Formation energy and volume per atom of crystals that contain oxygen

The table lists the formation energy and volume per atom of 10 crystals that contain oxygen, calculated with SevenNet-0 in SevenNet.

| crystal | formation energy (eV/atom) | volume per atom (Å³) |
|---|---|---|
| KMg4AsO3 (P-6m2) | −1.69 | 19.29 |
| Sr2TiSnO6 (P4/mmm) | −2.70 | 13.08 |
| Hf3NbO8 (Cmmm) | −3.19 | 10.86 |
| KGaSeO (Pmm2) | −1.20 | 23.28 |
| K2TaNbO6 (Pmm2) | −2.59 | 13.38 |
| Y4SiO8 (C2/m) | −3.22 | 14.07 |
| CdSnO2 (Pmn2_1) | −1.04 | 16.24 |
| ThTi2O6 (C2/c) | −3.37 | 12.41 |
| Ba2HfPbO6 (P4/mmm) | −2.57 | 15.63 |
| LaAg2SbSe2O2 (P4mm) | −1.29 | 19.87 |

As a tendency, the formation energy increases with the volume per atom. Y4SiO8 and Sr2TiSnO6 are one exception to this tendency: Y4SiO8 has the larger volume per atom (14.07 Å³ against 13.08 Å³), yet its formation energy is lower (−3.22 eV/atom against −2.70 eV/atom). The tendency likewise fails for LaAg2SbSe2O2 and CdSnO2. With 19.87 Å³, LaAg2SbSe2O2 exceeds CdSnO2 (16.24 Å³) in volume per atom, yet the formation energy of LaAg2SbSe2O2 (−1.29 eV/atom) is lower than that of CdSnO2 (−1.04 eV/atom). The volume per atom ranges from 10.86 Å³ for Hf3NbO8 to 23.28 Å³ for KGaSeO. Crystals that contain potassium, 3 in number, have a mean volume per atom of 18.65 Å³, while the rest average 14.59 Å³.